Table of work function and density of states near the Fermi level for films that contain nitrogen

This page collects work function and density of states near the Fermi level for 7 films that contain nitrogen. All values come from optB86b-vdW calculations in VASP 6.6.1. We relax the crystal structures with r2SCAN before these calculations.

| crystal | crystal structure | film | work function (eV) | DOS within 0.2 eV of the Fermi level (states/eV per atom) |
|---|---|---|---|---|
| Ca2N(11-20) | R-3m | 8.9 Å | 2.564 | 0.35 |
| HfTiN2(100) | C2/m | 13.9 Å | 3.742 | 0.45 |
| Hf2AlN(11-20) | P6_3/mmc | 7.9 Å | 3.560 | 0.61 |
| TiNbN2(001) | I4_1/amd | 8.6 Å | 3.146 | 0.49 |
| ZrTiN2(110) | P4/mmm | 11.0 Å | 2.717 | 0.46 |
| Ti3MoN2(010) | Imm2 | 8.3 Å | 3.791 | 0.88 |
| ZrN(001) | rock salt | 11.4 Å | 2.590 | 0.36 |

The density of states near the Fermi level ranges from 0.35 states/eV per atom for Ca2N(11-20) to 0.88 states/eV per atom for Ti3MoN2(010). Crystals with a larger work function mostly have a higher density of states near the Fermi level as well. The tendency does not hold for HfTiN2(100) and TiNbN2(001). With 3.742 eV against 3.146 eV, HfTiN2(100) has the larger work function, yet its density of states near the Fermi level (0.45 states/eV per atom) is lower than that of TiNbN2(001) (0.49 states/eV per atom). HfTiN2(100) and Ti3MoN2(010) have nearly the same work function (3.742 eV and 3.791 eV), but clearly different densities of states near the Fermi level (0.45 states/eV per atom and 0.88 states/eV per atom).